For 7 single layers, the effective hole mass, band gap and effective electron mass were calculated in SIESTA 5.4.2 at the vdW-DF-cx level and are listed in the table.

```
crystal  hole mass (mₑ)  band gap (eV)  electron mass (mₑ)
InF                0.99           2.25                 0.5
MoO3               1.18           1.46                 0.6
CdCl2              1.10           4.19                 0.5
TlF                1.00           3.69                 0.4
ZrSn2S6            0.33           0.82                 0.6
MoTe2              0.72           1.11                 0.6
YCl3               2.78           4.89                 1.8
```

Sorting by band gap roughly sorts by effective hole mass too: a larger band gap mostly goes with a larger effective hole mass. The tendency does not hold for TlF and MoO3. With a band gap of 3.69 eV against 1.46 eV, TlF still has an effective hole mass of 1.00 mₑ, which is smaller than the 1.18 mₑ of MoO3. Across the table the band gap ranges from 0.82 eV for ZrSn2S6 to 4.89 eV for YCl3.